## Calculated density of states near the Fermi level, mean nearest-neighbour distance and formation energy of crystals of space group Pmmm

The density of states near the Fermi level, mean nearest-neighbour distance and formation energy in this table rest on calculations with r2SCAN in VASP 6.6.1 and cover 8 crystals of space group Pmmm.

| crystal | DOS within 0.2 eV of the Fermi level (states/eV per atom) | mean nearest-neighbour distance (Å) | formation energy (eV/atom) |
|---|---|---|---|
| TiVC2 | 0.55 | 2.0886 | -0.020 |
| MgZnCu2O4 | 0.35 | 2.0914 | -1.468 |
| Na3InO2 | 0.21 | 2.2530 | -1.067 |
| Ti2SiGe | 0.54 | 2.6280 | -0.489 |
| CoPdPtW | 1.07 | 2.6922 | 0.116 |
| Hf2SiGe | 0.39 | 2.7047 | -0.462 |
| TaVW2 | 0.90 | 2.7329 | -0.055 |
| GaIn3Te4 | 0.42 | 3.0627 | -0.343 |

- No crystal here exceeds CoPdPtW in formation energy (0.116 eV/atom), and none falls below MgZnCu2O4 (-1.468 eV/atom).
- The table shows a tendency for the density of states near the Fermi level to be higher when the formation energy is higher.
- One exception involves TiVC2 and TaVW2. The formation energy of TiVC2 (-0.020 eV/atom) exceeds that of TaVW2 (-0.055 eV/atom), while its density of states near the Fermi level (0.55 states/eV per atom) is lower than that of TaVW2 (0.90 states/eV per atom).